## Results for tin vacancies: outward shift of the neighbours and defect formation energy

Calculated outward shift of the neighbours and defect formation energy for 10 tin vacancies are given in the table. The calculations used r2SCAN+rVV10 as implemented in the unnamed code.

| crystal | crystal structure | defect | mean outward shift of neighbours (Å) | defect formation energy (eV) |
|---|---|---|---|---|
| PtSnS4 | P2/m | Sn vacancy, cell of 23 atoms | 0.0 | 5.434 |
| GeSn5C4 | R3m | Sn vacancy (site 5 of 5), cell of 29 atoms | 0.3 | 5.213 |
| SnS2 | CdI2 type | Sn vacancy, +1.6% biaxial strain in the (0001) plane, cell of 26 atoms | 0.0 | 4.858 |
| Ca3SnO | Pm-3m | Sn vacancy, cell of 34 atoms | 0.1 | 4.737 |
| TiSnS4 | P-3m1 | Sn vacancy, cell of 23 atoms | -0.3 | 3.910 |
| HfPtSn2S8 | P3m1 | Sn vacancy (site 1 of 2), cell of 35 atoms | -0.2 | 3.770 |
| CuAgHgSnTe4 | I-4 | Sn vacancy, cell of 31 atoms | -0.4 | 2.235 |
| Ge3SnSe3S | Pm | Sn vacancy, cell of 31 atoms | -0.1 | 1.905 |
| CdSn5S6 | Pm | Sn vacancy (site 4 of 5), cell of 23 atoms | 0.2 | 1.466 |
| MgSn2Pb2Se5 | Imm2 | Sn vacancy (site 2 of 2), cell of 29 atoms | 0.1 | 0.861 |

The highest defect formation energy in the table belongs to the Sn vacancy in PtSnS4 (5.434 eV), and the lowest to the Sn vacancy in MgSn2Pb2Se5 (0.861 eV). In this set of crystals, the defect formation energy and the outward shift of the neighbours do not appear to be related in any clear way.